Results for crystals that contain silicon: band gap and maximum zone-centre phonon frequency without LO shift

This table collects the band gap and maximum zone-centre phonon frequency without LO shift of 7 crystals that contain silicon. Each value was calculated in VASP with revPBE. Band gaps calculated with revPBE are usually smaller than measured ones.

```json
[
  {"crystal": "SiC (wurtzite)", "band gap (eV)": 2.35, "max. phonon at Γ, no LO shift (cm⁻¹)": 809},
  {"crystal": "Si5Ge (Imm2)", "band gap (eV)": 0.64, "max. phonon at Γ, no LO shift (cm⁻¹)": 488},
  {"crystal": "Si2Ge (P3m1)", "band gap (eV)": 0.64, "max. phonon at Γ, no LO shift (cm⁻¹)": 468},
  {"crystal": "Si7Ge (P-4m2)", "band gap (eV)": 0.61, "max. phonon at Γ, no LO shift (cm⁻¹)": 489},
  {"crystal": "Si3Ge (P3m1)", "band gap (eV)": 0.49, "max. phonon at Γ, no LO shift (cm⁻¹)": 476},
  {"crystal": "SiGe7 (Amm2)", "band gap (eV)": 0.00, "max. phonon at Γ, no LO shift (cm⁻¹)": 358},
  {"crystal": "Pt2Si (I4/mmm)", "band gap (eV)": 0.00, "max. phonon at Γ, no LO shift (cm⁻¹)": 316}
]
```

For most pairs of crystals, the one with the larger band gap also has the higher maximum zone-centre phonon frequency without LO shift. One counterexample is Si2Ge, whose band gap of 0.64 eV is larger than that of Si7Ge (0.61 eV). Its maximum zone-centre phonon frequency without LO shift of 468 cm⁻¹ is nevertheless lower than the 489 cm⁻¹ found for Si7Ge.